The density of states near the Fermi level and density of crystals of space group P3m1 that contain copper

In the table below are the density of states near the Fermi level and density of 10 crystals of space group P3m1 that contain copper. These values were not taken from elsewhere but calculated by us with PBE in CP2K.

| crystal | DOS within 0.2 eV of the Fermi level (states/eV per atom) | density (g/cm³) |
|---|---|---|
| Ta2CoCuSn2 | 0.717 | 11.564 |
| Al2Ni2Cu | 0.567 | 5.790 |
| Al3CuIrMo3 | 0.535 | 8.129 |
| Al2CuPt2 | 0.474 | 10.488 |
| Al2CuRh2 | 0.390 | 7.005 |
| InCuPd | 0.374 | 9.557 |
| Al3NiCu | 0.203 | 4.673 |
| Al3CuIr | 0.202 | 7.142 |
| YCuTeO | 0.182 | 5.686 |
| GaCuS2 | 0.146 | 4.179 |

The density ranges from 4.179 g/cm³ for GaCuS2 up to 11.564 g/cm³ for Ta2CoCuSn2. As the density of states near the Fermi level becomes higher, the density generally becomes higher as well, though a few crystals may depart from this pattern. Against this trend, Al2Ni2Cu combines a higher density of states near the Fermi level than InCuPd (0.567 states/eV per atom versus 0.374 states/eV per atom) with a density that is lower (5.790 g/cm³ versus 9.557 g/cm³).

With PBE, the calculated volumes are generally a little above the measured values, so the densities are somewhat underestimated.